## Computed volume per atom and formation energy of crystals of three elements

For 8 crystals of three elements, the table gives the volume per atom and formation energy, as calculated with SevenNet-l3i5+D3(BJ) in SevenNet 0.13.0.

| crystal | volume per atom (Å³) | formation energy (eV/atom) |
|---|---|---|
| Mg3ZnO4 (Pm-3m) | 9.49 | -2.473 |
| SiGe5N8 (R-3m) | 9.75 | -0.299 |
| ScInO3 (P6_3/mmc) | 13.03 | -2.556 |
| ZnSnO2 (Pmm2) | 16.63 | -1.180 |
| ZrHf2S6 (C2/m) | 21.79 | -1.677 |
| Hg7Se2S5 (I-4m2) | 27.02 | -0.202 |
| Sb2TeSe2 (R-3m) | 27.62 | -0.211 |
| GaInTe2 (P-6m2) | 32.49 | -0.287 |

Of all entries, GaInTe2 has the largest volume per atom and Mg3ZnO4 the smallest: 32.49 Å³ and 9.49 Å³. Crystals with a higher formation energy mostly have a larger volume per atom as well. An exception: the formation energy of SiGe5N8 is higher than that of ZrHf2S6 (-0.299 eV/atom against -1.677 eV/atom), but its volume per atom is smaller (9.75 Å³ against 21.79 Å³). Mean volume per atom: 13.05 Å³ for the 3 crystals that contain oxygen, 23.73 Å³ for the rest.